For 6 crystals of space group P-3m1 that contain iodine, the lattice parameter c and formation energy were calculated with PBE+D3(BJ). The calculations were done in Quantum ESPRESSO 7.5. The table shows the results.

```
crystal    c (Å)  formation energy (eV/atom)
ZnCd2I6  20.4689                      -0.822
CdI2     20.5050                      -0.864
LiInI4   24.7770                      -0.864
InAuI4   26.0804                      -0.455
InCuI4   26.0840                      -0.504
LaIBr    28.5943                      -1.827
```

The lattice parameter c does not show a clear connection to the formation energy here. The lattice parameter c ranges from 20.4689 Å for ZnCd2I6 to 28.5943 Å for LaIBr.